### Density of states near the Fermi level, distance to the site's neighbours and substitution energy computed for point defects in crystals that contain sulfur

This file covers 9 point defects in crystals that contain sulfur. Their density of states near the Fermi level, distance to the site's neighbours and substitution energy are results of calculations with PBE in VASP, not measured values.

```
crystal    crystal structure                            defect  DOS within 0.4 eV of the Fermi level (states/eV per atom)  mean distance to neighbours (Å)  substitution energy (eV)
CuS2                    Pa-3        Mn-doped, cell of 24 atoms                                                      0.529                           2.3429                      −1.1
AgOsS3                   R3c        Ru-doped, cell of 30 atoms                                                      0.714                           2.4154                      −0.5
PdSbS                  P2_13        Sn-doped, cell of 24 atoms                                                      0.402                           2.6567                      −0.2
In2FeS4               spinel        Ag-doped, cell of 28 atoms                                                      0.281                           2.5171                       0.0
NiSbS                  P2_13        Cu-doped, cell of 24 atoms                                                      0.419                           2.5531                       0.7
MnS                rock salt        Se-doped, cell of 32 atoms                                                      0.527                           2.6343                       0.4
TaS2                       –  I-doped, sheet, cell of 36 atoms                                                      0.531                           2.9191                       0.2
Cs2BaHfS4              P-3m1         K-doped, cell of 32 atoms                                                      0.809                           3.1421                       3.0
Zr2CS               P6_3/mmc         N-doped, cell of 32 atoms                                                      0.251                           2.3215                      −1.1
```

Crystals with a larger distance to the site's neighbours tend to have a higher substitution energy as well, although the relation is not strict. The tendency does not hold for Sn-doped PdSbS and Cu-doped NiSbS. Although the distance to the site's neighbours of Sn-doped PdSbS is larger (2.6567 Å compared with 2.5531 Å), its substitution energy, −0.2 eV, is lower than that of Cu-doped NiSbS, 0.7 eV.

All defects in this set are neutral. Their energies refer to exchange of atoms with the pure elements.